Calculated maximum gap near the Fermi level and maximum atomic spin moment of point defects in crystals that contain oxygen

We start with 8 point defects in crystals that contain oxygen. Their maximum gap near the Fermi level and maximum atomic spin moment were calculated with PBEsol in GPAW 26.7.0, and the table shows the results. Before these calculations, the structures had been relaxed with another method, PBE.

| crystal | crystal structure | defect | max. gap near the Fermi level (eV) | max. spin moment of an atom (μB) |
|---|---|---|---|---|
| RbClO3 | R3m | 14.3% Sr | 4.600 | 0.07 |
| Al3GaO6 | R3 | Cd-doped, cell of 40 atoms | 3.814 | 0.09 |
| HfGeO4 | P6_3mc | Bi-doped, cell of 36 atoms | 3.356 | 0.16 |
| Ta3NbO10 | Cm | 10% N | 0.661 | 0.22 |
| Ba2HfTiO6 | Amm2 | 16.7% N | 1.649 | 0.27 |
| LiTaO3 | R-3 | 25% W | 3.567 | 0.60 |
| BiFeO3 | R3c | Pb-doped, cell of 30 atoms | 0.257 | 3.63 |
| MnSO4 | Cmcm | Mn vacancy, cell of 35 atoms | 0.939 | 4.33 |

A larger maximum gap near the Fermi level and a smaller maximum atomic spin moment tend to go together in these crystals, even if not every crystal fits the pattern. LiTaO3 with 25% W and Ta3NbO10 with 10% N are an example that does not fit. Although the maximum gap near the Fermi level of LiTaO3 with 25% W is larger (3.567 eV, versus 0.661 eV for Ta3NbO10 with 10% N), its maximum atomic spin moment is larger (0.60 μB, versus 0.22 μB).